Values of electron affinity and ionisation energy for 10 films with (100) faces that contain oxygen follow. They were calculated with RPBE in VASP. Geometries come from a prior relaxation with PBEsol.

<table>
<tr><th>crystal</th><th>crystal structure</th><th>film</th><th>electron affinity (eV)</th><th>ionisation energy (eV)</th></tr>
<tr><td>ZrSiO4(100)</td><td>I-4m2</td><td>9.3 Å</td><td>2.499</td><td>5.21</td></tr>
<tr><td>YScO3(100)</td><td>C2/m</td><td>5.8 Å</td><td>1.854</td><td>5.51</td></tr>
<tr><td>Sr2HfTiO6(100)</td><td>I4/m</td><td>11.2 Å</td><td>2.948</td><td>6.03</td></tr>
<tr><td>Nb2O5(100)</td><td>Pmmn</td><td>9.5 Å</td><td>4.082</td><td>6.15</td></tr>
<tr><td>GaInO3(100)</td><td>C2/m</td><td>12.7 Å</td><td>4.541</td><td>6.51</td></tr>
<tr><td>HfO2(100)</td><td>Pca2_1</td><td>7.8 Å</td><td>2.898</td><td>7.07</td></tr>
<tr><td>ZrO2(100)</td><td>Pca2_1</td><td>7.9 Å</td><td>3.429</td><td>7.15</td></tr>
<tr><td>NbGaO4(100)</td><td>C2/m</td><td>6.0 Å</td><td>3.722</td><td>7.37</td></tr>
<tr><td>TiO2(100)</td><td>P4_2/mnm</td><td>11.5 Å</td><td>5.398</td><td>7.49</td></tr>
<tr><td>GeO2(100)</td><td>P4_2/mnm</td><td>11.1 Å</td><td>6.151</td><td>8.27</td></tr>
</table>

In most cases a crystal with a larger electron affinity also has a higher ionisation energy. The trend does not hold for Nb2O5(100) and HfO2(100). Nb2O5(100) has the larger electron affinity, 4.082 eV against 2.898 eV, but its ionisation energy is lower, 6.15 eV against 7.07 eV. GeO2(100) has the largest electron affinity (6.151 eV), YScO3(100) the smallest electron affinity (1.854 eV).